### Calculated effective electron mass and band gap of crystals of space group P-3m1

Listed here are 15 crystals of space group P-3m1 together with their effective electron mass and band gap, which were computed with GLLB-SC using GPAW. The crystal structures used here had been relaxed beforehand with PBE. The mean atomic mass is fixed by the formula of each crystal and is therefore not a calculated quantity.

```
crystal       electron mass (mₑ)  band gap (eV)  mean atomic mass (u)
SrZn2N2                      0.1            1.4                 49.28
AlInCu2Se4                   0.2            1.5                 73.10
Sc2AlN3                      0.4            1.8                 26.49
CaMg2Sb2                     0.3            1.9                 66.44
Sc2InN3                      0.5            1.9                 41.13
ScInCu2O4                    0.5            2.1                 43.86
BaSrMg4As4                   0.5            2.4                 62.19
BaSrMg4P4                    0.5            2.6                 44.61
CsAg3O2                      1.3            2.9                 81.42
Ba2NF                        0.7            3.6                 76.92
CsLi3O2                      0.6            5.6                 30.95
BaSr2MgGe2O8                 0.5            6.8                 43.58
YScAl2O6                     0.5            7.1                 28.38
Y2O3                         0.9            7.5                 45.16
Ba2MgF6                      0.6           10.6                 45.88
```

- The band gap and the effective electron mass tend to rise together: where the band gap is larger, the effective electron mass is mostly larger too.
- YScAl2O6 and CsAg3O2 go against this: YScAl2O6 has the larger band gap of the two (7.1 eV against 2.9 eV), yet its effective electron mass is smaller (0.5 mₑ against 1.3 mₑ).
- For the 3 crystals that contain indium, the mean band gap comes to 1.8 eV, and for the others to 4.5 eV.
- The band gap ranges from 1.4 eV for SrZn2N2 up to 10.6 eV for Ba2MgF6.